# Calculated mean nearest-neighbour distance and minimum direct gap for sheets that contain arsenic

For 8 sheets that contain arsenic, mean nearest-neighbour distance and minimum direct gap were calculated with rVV10 using the unnamed plane-wave code. The results are given below.

| crystal | form | mean nearest-neighbour distance (Å) | minimum direct gap (eV) |
|---|---|---|---|
| SnAs2Te2Se2 | single layer | 2.8435 | 0.494 |
| As2Te2S | turned 180°, Te over S | 2.8175 | 0.881 |
| In2Bi2As3Br3 | single layer | 2.7650 | 0.611 |
| Al2Bi2As3I3 | single layer | 2.6442 | 0.873 |
| Ga2Bi2As3Br3 | single layer | 2.5862 | 0.763 |
| Al2Bi2As3Br3 | single layer | 2.5342 | 0.887 |
| Al2Bi2As3Cl3 | single layer | 2.4474 | 0.877 |
| Cd2AsPSe6 | single layer | 2.4101 | 1.031 |

Crystals with a larger mean nearest-neighbour distance mostly have a smaller minimum direct gap. The tendency does not hold for As2Te2S compared with Ga2Bi2As3Br3. Although the mean nearest-neighbour distance of As2Te2S is larger (2.8175 Å against 2.5862 Å), its minimum direct gap, 0.881 eV, is larger than the 0.763 eV of Ga2Bi2As3Br3. Of all entries, Cd2AsPSe6 has the largest minimum direct gap, 1.031 eV, and SnAs2Te2Se2 the smallest, 0.494 eV.